# Computed minimum direct gaps of selected crystals that contain sulfur

Using GPAW at the TASK level, we calculated the minimum direct gaps of 8 crystals that contain sulfur. The values are listed below. Each crystal structure was first relaxed with r2SCAN+D3(BJ), and the calculations were then performed on the relaxed structures. The mean atomic mass needs no calculation, since it follows from the formula alone.

```
crystal      structure  minimum direct gap (eV)  mean atomic mass (u)
H3C4S           P2_1/c                      3.1                 10.39
BeS              P-3m1                      6.0                 20.54
P2S3            P2_1/c                      2.9                 31.63
Zr3Se2S4           P-1                      1.9                 62.21
Ti2Sn3Se5S5         Cm                      1.0                 67.13
ZrSeS           P6_3mc                      1.9                 67.42
MoSeS            P-3m1                      0.8                 68.99
SnSeS           P6_3mc                      1.9                 76.58
```

As the mean atomic mass becomes higher, the minimum direct gap mostly becomes smaller, with some exceptions. The trend does not hold everywhere. Compare SnSeS and Ti2Sn3Se5S5, with a mean atomic mass of 76.58 u and 67.13 u respectively. Although SnSeS has the higher mean atomic mass, its minimum direct gap of 1.9 eV is larger than the 1.0 eV found for Ti2Sn3Se5S5. BeS has the largest minimum direct gap in the table, at 6.0 eV, whereas the smallest minimum direct gap belongs to MoSeS, at 0.8 eV. The 5 crystals that contain selenium have a mean minimum direct gap of 1.5 eV, compared with 4.0 eV for the others.